Calculated surface energy and mean nearest-neighbour distance of films with (11-20) faces that contain carbon

All surface energy and mean nearest-neighbour distance values for the 12 films with (11-20) faces that contain carbon below were calculated in UPET at the PET-OMat-S level.

<table>
<tr><th>crystal</th><th>crystal structure</th><th>film</th><th>surface energy (J/m²)</th><th>mean nearest-neighbour distance (Å)</th></tr>
<tr><td>TaW2C3(11-20)</td><td>P-6m2</td><td>7.3 Å</td><td>3.31</td><td>2.118</td></tr>
<tr><td>ZrHfC2(11-20)</td><td>R-3m</td><td>8.2 Å</td><td>3.21</td><td>2.236</td></tr>
<tr><td>WMoC(11-20)</td><td>R3m</td><td>7.5 Å</td><td>3.01</td><td>2.061</td></tr>
<tr><td>Nb4C3(11-20)</td><td>R-3m</td><td>7.8 Å</td><td>2.83</td><td>2.126</td></tr>
<tr><td>Ti4CN3(11-20)</td><td>R-3m</td><td>7.5 Å</td><td>2.83</td><td>2.037</td></tr>
<tr><td>HfWC(11-20)</td><td>P3m1</td><td>4.6 Å</td><td>2.73</td><td>2.088</td></tr>
<tr><td>Ti4AlCdC2(11-20)</td><td>P-6m2</td><td>4.6 Å</td><td>2.13</td><td>2.241</td></tr>
<tr><td>MoSiC2(11-20)</td><td>R3m</td><td>9.3 Å</td><td>1.84</td><td>1.890</td></tr>
<tr><td>Si3C(11-20)</td><td>P3m1</td><td>6.7 Å</td><td>0.73</td><td>1.980</td></tr>
<tr><td>SnC(11-20)</td><td>P3m1</td><td>3.5 Å</td><td>0.69</td><td>1.848</td></tr>
<tr><td>Si2GeC(11-20)</td><td>R3m</td><td>6.9 Å</td><td>0.53</td><td>2.009</td></tr>
<tr><td>Na2PtC2(11-20)</td><td>P-3m1</td><td>6.8 Å</td><td>0.41</td><td>1.922</td></tr>
</table>

Of all the crystals in the table, TaW2C3(11-20) shows the highest surface energy (3.31 J/m²) and Na2PtC2(11-20) the lowest (0.41 J/m²). The mean nearest-neighbour distance and the surface energy tend to rise together: where the mean nearest-neighbour distance is larger, the surface energy is mostly higher too.

Ti4AlCdC2(11-20) and WMoC(11-20) go against this: Ti4AlCdC2(11-20) has the larger mean nearest-neighbour distance of the two (2.241 Å against 2.061 Å), yet its surface energy is lower (2.13 J/m² against 3.01 J/m²). Taken separately, the 3 crystals that contain tungsten average 3.02 J/m² in surface energy, and the rest average 1.69 J/m².